## Computed band gap, formation energy and Debye temperature of crystals that contain aluminium

r2SCAN calculations in the unnamed code gave the band gap, formation energy and Debye temperature listed here for 10 crystals that contain aluminium.

```
crystal             structure  band gap (eV)  formation energy (eV/atom)  elastic Debye temperature (K)
YAlO3        cubic perovskite          3.412                     -3.5258                         813.93
TaAlO4               I4_1/amd          4.308                     -3.1078                         577.84
AlBO3                    R-3c          6.855                     -2.9577                        1078.49
AlN                  wurtzite          4.879                     -1.6336                         963.44
Al2CuRh                P4/mmm          0.000                     -0.6995                         473.35
Ti3AlC                  Pm-3m          0.000                     -0.6987                         686.22
TiTaAlRh                 P4mm          0.000                     -0.4838                         398.93
Al2In2BiAs3                Pm          0.307                     -0.3461                         265.12
LiAl2Co               Heusler          0.000                     -0.3203                         627.82
AlInBiAs                   Pm          0.000                     -0.2110                         224.88
```

- In Debye temperature, the table spanned 224.88 K (AlInBiAs) to 1078.49 K (AlBO3).
- In most pairs of crystals, the one with the higher formation energy had the lower Debye temperature.
- The comparison of AlBO3 with YAlO3 ran the other way. With -2.9577 eV/atom against -3.5258 eV/atom, AlBO3 had the higher formation energy, yet its Debye temperature of 1078.49 K was higher than the 813.93 K of YAlO3.
- The 3 crystals that contain oxygen had a mean Debye temperature of 823.42 K, the others one of 519.97 K.